Listed below are 12 sulfur-doped crystals that contain selenium together with their substitution energy, change in volume per atom, distance to the site's neighbours and gap between filled and empty levels. All values were obtained from PBE+D3(BJ) calculations performed in VASP.

```
crystal	crystal structure	defect	substitution energy (eV)	change in volume (%)	mean distance to neighbours (Å)	gap between filled and empty levels (eV)
W3MoSe8	Pmm2	S-doped, cell of 24 atoms	-0.57	-0.72	2.411	0.80
ZrHfSe4	P-3m1	S-doped, cell of 36 atoms	-0.52	-0.42	2.539	0.13
WMoSe4	Pmma	S-doped, cell of 24 atoms	-0.52	-0.71	2.405	0.77
MoSe2	P6_3/mmc	S-doped, cell of 24 atoms	-0.48	-0.73	2.404	0.72
Mo4Te3Se5	P3m1	S-doped, cell of 36 atoms	-0.44	-0.52	2.405	0.36
Sc2BiSbTe2Se4	P1	S-doped, cell of 30 atoms	-0.43	-1.04	2.667	0.52
MoTeSe	P-3m1	S-doped, cell of 24 atoms	-0.39	-0.69	2.415	0.29
GaSe	R3m	S-doped, cell of 28 atoms	-0.30	-0.85	2.362	0.83
BiSbSe2Br2	P2_1/m	S-doped, cell of 24 atoms	-0.19	-0.88	2.625	1.28
Sb4Te3Se3	P-1	S-doped, cell of 30 atoms	-0.06	-0.68	2.950	0.09
Bi3Sb3Te5Se4	Cm	S-doped, cell of 30 atoms	-0.02	-0.56	3.020	0.07
Se	P3_221	S-doped, cell of 27 atoms	0.02	-0.15	2.284	0.45
```

A larger change in volume per atom goes, for most of the crystals, with a smaller gap between filled and empty levels. One case that departs from this is S-doped Se, whose change in volume per atom of -0.15 % exceeds the -0.68 % of S-doped Sb4Te3Se3, while its gap between filled and empty levels of 0.45 eV is larger than the 0.09 eV of S-doped Sb4Te3Se3. Within the table, the gap between filled and empty levels is largest for S-doped BiSbSe2Br2, at 1.28 eV, and smallest for S-doped Bi3Sb3Te5Se4, at 0.07 eV.

All defects in this set are neutral. Their energies refer to exchange of atoms with the pure elements.